Calculations with r2SCAN, carried out in GPAW, yielded the substitution energy and maximum gap near the Fermi level of the 13 chlorine-doped crystals shown in the table.

| crystal | crystal structure | defect | substitution energy (eV) | max. gap near the Fermi level (eV) |
|---|---|---|---|---|
| PtS | P4_2/mmc | Cl-doped, cell of 32 atoms | 1.68 | 0.531 |
| ZrSeS | Imma | Cl-doped, cell of 24 atoms | −0.81 | 0.618 |
| CoSbS | P2_13 | Cl-doped, cell of 24 atoms | 1.05 | 0.735 |
| ZrSe2 | Pca2_1 | Cl-doped, cell of 24 atoms | 0.04 | 0.850 |
| ZnCd5Se3S3 | P3m1 | Cl-doped, cell of 36 atoms | 0.73 | 0.946 |
| CdSe | zinc blende | Cl-doped, cell of 32 atoms | 0.45 | 0.970 |
| Na2Zn2O3 | P4_32_12 | Cl-doped, cell of 28 atoms | 2.18 | 1.726 |
| CaCrF4 | I4/mcm | Cl-doped, cell of 24 atoms | 2.84 | 1.875 |
| Cs3TaO8 | I-42m | Cl-doped, cell of 24 atoms | −0.63 | 1.982 |
| CsO | Immm | Cl-doped, cell of 32 atoms | −0.51 | 2.305 |
| CsAg2Br3 | Cmcm | Cl-doped, cell of 24 atoms | −0.13 | 2.637 |
| Ca3CdO4 | Cmmm | Cl-doped, cell of 32 atoms | 4.02 | 2.832 |
| Li2Se | antifluorite | Cl-doped, cell of 48 atoms | 1.59 | 3.312 |

In the present data, the substitution energy and the maximum gap near the Fermi level are not related in any evident way. The substitution energy ranges from −0.81 eV for Cl-doped ZrSeS to 4.02 eV for Cl-doped Ca3CdO4. The defects are neutral, and their energies refer to atoms exchanged with the pure elements.